## Mean nearest-neighbour distance, surface energy and density of states near the Fermi level: results for films with (111) faces

For 8 films with (111) faces, mean nearest-neighbour distance, surface energy and density of states near the Fermi level were calculated with PBE using VASP. The results are listed below.

```
crystal     crystal structure    film  mean nearest-neighbour distance (Å)  surface energy (J/m²)  DOS within 0.2 eV of the Fermi level (states/eV per atom)
Ru(111)                   fcc  15.4 Å                                2.644                    2.3                                                        1.3
CeSn3(111)         Cu3Au type   8.2 Å                                3.277                    0.6                                                        2.0
NbZn3(111)         Cu3Au type   9.1 Å                                2.629                    1.8                                                        0.7
Ni(111)                   fcc  22.3 Å                                2.479                    1.9                                                        1.8
Mo(111)                   bcc   3.6 Å                                2.500                    3.0                                                        1.9
NbRu3(111)         Cu3Au type  11.2 Å                                2.667                    2.3                                                        1.2
Ir(111)                   fcc   4.5 Å                                2.673                    2.3                                                        1.5
Au(111)                   fcc   7.1 Å                                2.938                    0.7                                                        0.3
```

Density of states near the Fermi level does not follow surface energy in any clear way across this table. Of all entries, CeSn3(111) shows the highest density of states near the Fermi level and Au(111) the lowest: 2.0 states/eV per atom against 0.3 states/eV per atom.